Calculations with rVV10 in the unnamed code gave the formation energy and mean nearest-neighbour distance shown here for 8 crystals that contain boron. Mean atomic mass: obtained from the formula, not computed.

```
crystal	mean atomic mass (u)	formation energy (eV/atom)	mean nearest-neighbour distance (Å)
ScB3P4 (Amm2)	25.2	0.201	1.97
ScGaBN3 (Amm2)	27.9	-0.575	1.70
AlGaBN3 (Amm2)	24.9	-0.604	1.64
Al4B4PN7 (Pm)	17.5	-0.813	1.60
B2PN (Amm2)	16.7	-0.263	1.59
Ga2B4AsN5 (Cm)	27.3	-0.582	1.58
ScB2N3 (Fmm2)	18.1	-1.113	1.56
GaB2N3 (Fmm2)	22.2	-0.837	1.53
```

A higher formation energy mostly goes with a larger mean nearest-neighbour distance in this set. The tendency does not hold in every case. Compare B2PN and AlGaBN3: the former has the higher formation energy (-0.263 eV/atom against -0.604 eV/atom), but its mean nearest-neighbour distance is smaller (1.59 Å against 1.64 Å). The comparison of Ga2B4AsN5 with Al4B4PN7 is also not in line with the tendency: Ga2B4AsN5 has the higher formation energy of the two (-0.582 eV/atom for Ga2B4AsN5, -0.813 eV/atom for Al4B4PN7), and nevertheless its mean nearest-neighbour distance is smaller (1.58 Å for Ga2B4AsN5, 1.60 Å for Al4B4PN7).